Below are density of states near the Fermi level and Fermi velocity of 8 crystals of space group R-3m. The values come from MS2 calculations run in VASP. These calculations start from structures relaxed with PBEsol. The mass column is derived from the formula alone.

```
crystal  mean atomic mass (u)  DOS within 0.2 eV of the Fermi level (states/eV per atom)  mean Fermi velocity (×10⁵ m/s)
ZrTaC2                  74.05                                                        0.3                             7.5
Nb2CN                   52.96                                                        0.3                             7.5
ZrNbC2                  52.04                                                        0.3                             6.6
Hg2AsI                 150.75                                                        0.4                             6.2
Hg2TeS                 140.21                                                        0.5                             5.9
ZrVC2                   41.55                                                        0.4                             4.3
CuRu                    82.31                                                        1.1                             4.1
Fe2TeO                  63.82                                                        0.8                             3.0
```

A higher Fermi velocity generally goes with a lower density of states near the Fermi level, though not in every case. Hg2TeS and ZrVC2 go against this tendency. Hg2TeS has the higher Fermi velocity (5.9 ×10⁵ m/s against 4.3 ×10⁵ m/s), yet its density of states near the Fermi level is higher: 0.5 states/eV per atom against 0.4 states/eV per atom.